Listed here are 13 nitrogen interstitials with their maximum shift of a host atom and density of states near the Fermi level. These are calculated values, obtained with r2SCAN in the unnamed code, not measurements.

```
crystal  crystal structure                            defect  max. shift of a host atom (Å)  DOS within 0.4 eV of the Fermi level (states/eV per atom)
IrO2              I4_1/amd  N interstitial, cell of 31 atoms                          1.017                                                        0.5
WMo2C3               P-6m2  N interstitial, cell of 25 atoms                          0.623                                                        0.2
RuWN2                 P3m1  N interstitial, cell of 33 atoms                          0.528                                                        0.4
Pt2SiGe             P2_1/m  N interstitial, cell of 33 atoms                          0.486                                                        0.2
YbC6              P6_3/mmc  N interstitial, cell of 57 atoms                          0.387                                                        0.3
MoN                 P6_3mc  N interstitial, cell of 33 atoms                          0.356                                                        0.4
Fe7Pt                Im-3m  N interstitial, cell of 33 atoms                          0.331                                                        0.5
TaW                   Cmmm  N interstitial, cell of 33 atoms                          0.324                                                        0.6
Hf4BN3               Pm-3m  N interstitial, cell of 33 atoms                          0.271                                                        0.2
Hf3Ge2              P4/mbm  N interstitial, cell of 31 atoms                          0.208                                                        0.4
ThLuAl6              P-6m2  N interstitial, cell of 25 atoms                          0.155                                                        0.4
Al                P6_3/mmc  N interstitial, cell of 49 atoms                          0.142                                                        0.3
Hf2AlN            P6_3/mmc  N interstitial, cell of 33 atoms                          0.123                                                        0.3
```

Of the crystals listed, the N interstitial in IrO2 has the largest maximum shift of a host atom, at 1.017 Å, and the N interstitial in Hf2AlN has the smallest maximum shift of a host atom, at 0.123 Å. In this table the maximum shift of a host atom and the density of states near the Fermi level show no clear relation to each other.